# Calculated band gap and ionisation energy of films with (10-10) faces

Here are the band gap and ionisation energy of 16 films with (10-10) faces, as obtained from PBEsol calculations with ABINIT 10.8.3.

```
crystal             crystal structure                     film  band gap (eV)  ionisation energy (eV)
LiBr(10-10)                  wurtzite                    3.6 Å          5.357                   7.224
ScAl5SeC3S2(10-10)                  –  10 Å, Sc at the surface          1.490                   3.456
Si(10-10)                    P6_3/mmc         16.6 Å, H-capped          0.499                   4.426
LiAgF2(10-10)                    R-3m                    4.3 Å          0.527                   4.876
LiAuF6(10-10)                     R-3                    4.3 Å          0.354                   7.894
AlSb(10-10)                  wurtzite                   11.3 Å          0.968                   4.881
Sr2MgH5Br(10-10)                    –   9 Å, Br at the surface          2.022                   4.488
Al6SeC3S2(10-10)                    –  10 Å, Al at the surface          1.533                   4.858
BP(10-10)                    wurtzite                    5.5 Å          0.838                   5.429
Li3N(10-10)                    P6/mmm                   15.6 Å          0.923                   2.793
Sr2MgH6(10-10)                      –    9 Å, H at the surface          1.542                   2.794
Al5GaSeC3S2(10-10)                  –  10 Å, Ga at the surface          1.435                   5.053
Sr2MgH5I(10-10)                     –    9 Å, I at the surface          1.829                   5.022
GaP(10-10)                   wurtzite                    6.6 Å          1.408                   5.307
Li3P(10-10)                  P6_3/mmc                   10.9 Å          0.373                   3.817
TiSiC2(10-10)                  P6_3mc                    8.4 Å          0.634                   5.018
```

The ionisation energy does not follow the band gap in any clear way across these crystals. Compare Al6SeC3S2(10-10) and Sr2MgH6(10-10): almost equal in band gap (1.533 eV vs. 1.542 eV), yet the ionisation energy differs clearly (4.858 eV vs. 2.794 eV).